### Results for crystals of space group P2/m that contain tin: density of states near the Fermi level and volume per atom

The table lists the density of states near the Fermi level and volume per atom of 8 crystals of space group P2/m that contain tin, calculated with r2SCAN in the unnamed code.

```
crystal     DOS within 0.2 eV of the Fermi level (states/eV per atom)  volume per atom (Å³)
Ni2CuAgSn4                                                        0.4                  18.8
ZnSnPb2Te4                                                        0.1                  31.2
Ge3Sn                                                             0.0                  25.8
BeSnPb2Te4                                                        0.1                  30.3
NaLiSn4As4                                                        0.3                  25.0
Ni2CuAuSn4                                                        0.4                  18.7
Ni2CuPdSn4                                                        0.4                  18.2
HgSnPb2Te4                                                        0.2                  32.5
```

For most crystals in the table, a higher density of states near the Fermi level is accompanied by a smaller volume per atom. One deviation is found for HgSnPb2Te4 and Ge3Sn. The density of states near the Fermi level is 0.2 states/eV per atom for HgSnPb2Te4 and 0.0 states/eV per atom for Ge3Sn, while the volume per atom is 32.5 Å³ and 25.8 Å³, so the volume per atom of HgSnPb2Te4 is larger despite its higher density of states near the Fermi level. The average volume per atom differs between the 3 crystals that contain nickel (18.6 Å³) and the rest of the table (29.0 Å³). The largest volume per atom in the table is found for HgSnPb2Te4 (32.5 Å³), the smallest for Ni2CuPdSn4 (18.2 Å³).